### Films with (001) faces, with calculated ionisation energy, electron affinity and band gap

Each row holds one of 8 films with (001) faces. The columns give the ionisation energy, electron affinity and band gap, calculated with BLYP in Quantum ESPRESSO 7.5. Atomic positions and cells were relaxed beforehand with PBEsol.

```
crystal	crystal structure	film	ionisation energy (eV)	electron affinity (eV)	band gap (eV)
HfO2(001)	P2_1/c	10.3 Å	6.93	3.08	3.847
ScInO3(001)	C2/m	13.1 Å	6.28	3.48	2.795
SrS(001)	–	15 Å, Sr at the surface	4.30	1.78	2.526
ScAlN2(001)	I4_1/amd	8.3 Å	3.57	2.08	1.489
Sr3Pb2S5(001)	–	15 Å, Pb at the surface	4.36	2.92	1.437
Ta3N5(001)	Cmcm	15.4 Å	4.52	3.28	1.242
Sr3Cd2S5(001)	–	15 Å, Cd at the surface	5.79	5.38	0.406
Sr3Zn2S5(001)	–	15 Å, Zn at the surface	6.28	6.06	0.224
```

The ionisation energy ranges from 3.57 eV for ScAlN2(001) to 6.93 eV for HfO2(001). A larger electron affinity tends to go with a higher ionisation energy. The rule does not hold for every pair. Sr3Cd2S5(001) and HfO2(001) go against this tendency. Sr3Cd2S5(001) has the larger electron affinity of the two (5.38 eV against 3.08 eV). Yet its ionisation energy is lower (5.79 eV against 6.93 eV).